Values of volume per atom, maximum zone-centre phonon frequency without LO shift, shear modulus and bulk modulus across crystals of three elements

Calculations with PET-MAD-S 1.6 in UPET 0.3.1 give the volume per atom, maximum zone-centre phonon frequency without LO shift, shear modulus and bulk modulus of 7 crystals of three elements, collected in the table.

```
crystal	volume per atom (Å³)	max. phonon at Γ, no LO shift (cm⁻¹)	shear modulus (GPa)	bulk modulus (GPa)
RbNa3F4 (Cmmm)	14.9	333.82	16.4	41.9
Al4CuIr (I422)	15.1	342.03	31.5	124.1
BaW2S6 (C2/m)	25.4	434.50	19.2	53.8
Pt3IrSi4 (Pm)	14.9	405.06	78.8	167.4
Al3SbAs2 (Imm2)	25.0	349.44	35.0	60.4
TiSiO4 (Cmmm)	9.1	866.43	151.6	255.3
ZrTaN2 (C2/m)	11.3	672.78	180.9	236.4
```

Crystals with a higher maximum zone-centre phonon frequency without LO shift tend to have a higher shear modulus as well. The trend does not hold for BaW2S6 and Al3SbAs2. Although the maximum zone-centre phonon frequency without LO shift of BaW2S6 is higher (434.50 cm⁻¹ versus 349.44 cm⁻¹), its shear modulus, 19.2 GPa, is lower than that of Al3SbAs2, 35.0 GPa.